**Comparing crystals that contain palladium by minimum optical phonon frequency and mean nearest-neighbour distance**

For each of 9 crystals that contain palladium, the table gives the minimum optical phonon frequency and mean nearest-neighbour distance, computed with PBE using the VASP code.

```
crystal             min. optical phonon at Γ (cm⁻¹)  mean nearest-neighbour distance (Å)
PdIr (P4/mmm)                                 149.0                                2.746
LiGa2Pd (Heusler)                             133.4                                2.682
NiPd (WC type)                                115.2                                2.628
Ag3Pd (Cu3Au type)                            111.4                                2.892
PdSb (NiAs type)                               79.3                                2.782
TiPd (Pmma)                                    75.2                                2.740
CaPd2P2 (I4/mmm)                               70.9                                2.499
PdPtSi2 (Pmn2_1)                               53.9                                2.443
Al2CdPd (Heusler)                              40.8                                2.796
```

The minimum optical phonon frequency and the mean nearest-neighbour distance show no clear relation to each other here. For mean nearest-neighbour distance, Ag3Pd sits at the upper end of the table with 2.892 Å and PdPtSi2 at the lower end with 2.443 Å.